This table holds ionisation energy, electron affinity and minimum direct gap for 12 films that contain calcium. The calculations used PBE as implemented in SIESTA. The structures were relaxed beforehand with PBEsol.

```
crystal          crystal structure    film  ionisation energy (eV)  electron affinity (eV)  minimum direct gap (eV)
CaMoO4(001)                 I4_1/a   8.5 Å                    7.19                   3.933                    3.258
CaAl2Si2(11-20)              P-3m1   4.1 Å                    4.11                   3.401                    0.881
CaMgSi(010)                   Pnma   8.8 Å                    2.86                   2.514                    0.423
CaMg2Sb2(0001)               P-3m1  22.4 Å                    3.58                   2.418                    1.704
SrCaTi2O6(100)               I-42m   5.4 Å                    5.39                   2.116                    3.279
Ca3CdO4(110)                P4/mmm   9.5 Å                    3.78                   1.720                    2.307
Sr2Ca2SiGe(100)             Pmn2_1   9.8 Å                    2.01                   1.521                    0.518
Ca3BN3(110)                 P4/mmm  10.0 Å                    2.33                   1.388                    0.955
Ca2NCl(11-20)                 R-3m   5.4 Å                    2.04                   1.339                    0.778
Ca2Sb(100)                  I4/mmm   4.7 Å                    1.65                   1.216                    0.469
CaMgO2(10-10)                 R-3m   3.7 Å                    3.98                   1.169                    2.809
SrCaSi(001)                   Pnma  13.5 Å                    1.59                   1.007                    0.588
```

Across the table, the minimum direct gap ranges from 0.423 eV for CaMgSi(010) to 3.279 eV for SrCaTi2O6(100). In most cases, the crystal with the higher ionisation energy also has the larger minimum direct gap. Compare CaMgSi(010) and SrCaSi(001). CaMgSi(010) has a higher ionisation energy (2.86 eV, against 1.59 eV for SrCaSi(001)), but a smaller minimum direct gap (0.423 eV, against 0.588 eV). A further case is CaAl2Si2(11-20) against CaMg2Sb2(0001). With 4.11 eV, CaAl2Si2(11-20)'s ionisation energy is higher than the 3.58 eV of CaMg2Sb2(0001). Even so, CaAl2Si2(11-20)'s minimum direct gap of 0.881 eV is smaller than the 1.704 eV of CaMg2Sb2(0001).